Calculations with PBE in GPAW give the maximum gap near the Fermi level and distance to the site's neighbours of the 11 point defects in crystals that contain sulfur listed below.

```
crystal  crystal structure                                                              defect  max. gap near the Fermi level (eV)  mean distance to neighbours (Å)
CdPb3S4               Pmmm                                                            8.33% Sb                                 0.3                            2.846
Pb2SeS                R-3m                                           I-doped, cell of 28 atoms                                 0.5                            3.349
Rb2MnS2               Ibam                                                            12.5% Ba                                 0.9                            3.468
MoTeS                    –                                   Br-doped, sheet, cell of 36 atoms                                 0.9                            2.674
CdS               wurtzite                                          Se-doped, cell of 36 atoms                                 1.1                            2.653
Pt4SeS7                  –                                   Br-doped, sheet, cell of 36 atoms                                 1.3                            2.715
SnS2                     –                                   Se-doped, sheet, cell of 36 atoms                                 1.5                            2.714
WS2                      –                                                     7.14% As, sheet                                 1.6                            2.577
Zn8SeS7                 Pm                                                            12.5% Al                                 1.7                            2.330
LiGaS2               I-42d                                          Cl-doped, cell of 32 atoms                                 2.3                            2.524
ZnBeS2                P3m1  As-doped, −3% biaxial strain in the (0001) plane, cell of 36 atoms                                 2.7                            2.256
```

In general, the distance to the site's neighbours is smaller where the maximum gap near the Fermi level is larger, though not in every case. The tendency does not hold for Rb2MnS2 with 12.5% Ba and CdPb3S4 with 8.33% Sb. The maximum gap near the Fermi level of Rb2MnS2 with 12.5% Ba is larger (0.9 eV against 0.3 eV), but its distance to the site's neighbours is larger (3.468 Å against 2.846 Å). The distance to the site's neighbours ranges from 2.256 Å for As-doped ZnBeS2 to 3.468 Å for Rb2MnS2 with 12.5% Ba.